## Calculated minimum direct gap and electron affinity for films that contain oxygen

Below are 7 films that contain oxygen. For each, minimum direct gap and electron affinity were computed with BEEF-vdW in VASP. All crystal structures had been relaxed with HSE06 before these calculations.

```
crystal           crystal structure    film  minimum direct gap (eV)  electron affinity (eV)
SnO2(110)                      Pbcn   7.3 Å                      1.6                    6.00
LaZnPO(100)                  P4/nmm  10.0 Å                      1.2                    3.03
La2MgHfO6(11-20)                R-3   5.7 Å                      3.4                    2.54
AlCuO2(10-10)              P6_3/mmc   9.9 Å                      2.2                    3.58
Ba3MoO6(010)                   C2/m   6.0 Å                      2.0                    2.55
RbReO4(001)                  I4_1/a  16.2 Å                      4.4                    3.43
LaBiTeO2(100)                  I4mm   8.1 Å                      1.4                    2.74
```

The electron affinity does not follow the minimum direct gap in any clear way.